Here 8 crystals of space group Imm2 are set side by side by their Poisson's ratio, volume per atom and maximum zone-centre phonon frequency without LO shift. Every value was computed with PET-OMat-S using UPET 0.3.1.

```
crystal   Poisson's ratio  volume per atom (Å³)  max. phonon at Γ, no LO shift (cm⁻¹)
VWN2               0.2580                  9.51                                654.59
TiTaN2             0.2236                 10.35                                595.35
Nb3CrN4            0.2412                 10.45                                672.55
Sc2AlN3            0.3272                 13.24                                630.07
Ti3TaAl8           0.2294                 15.99                                351.62
Ge2Sn5C3           0.2611                 20.91                                560.58
Al3As2P            0.2583                 22.60                                409.15
AlIn4P5            0.2696                 25.16                                402.91
```

Ti3TaAl8 has the lowest maximum zone-centre phonon frequency without LO shift in the table (351.62 cm⁻¹), and Nb3CrN4 the highest (672.55 cm⁻¹). There is a general trend linking the two properties. Crystals whose volume per atom is larger mostly have a maximum zone-centre phonon frequency without LO shift that is lower. The trend does not always hold. Al3As2P has a larger volume per atom than Ti3TaAl8 (22.60 Å³ against 15.99 Å³), yet its maximum zone-centre phonon frequency without LO shift is higher: 409.15 cm⁻¹ compared with 351.62 cm⁻¹. The 4 crystals in the table that contain nitrogen have a mean maximum zone-centre phonon frequency without LO shift of 638.14 cm⁻¹, compared with 431.06 cm⁻¹ for the rest.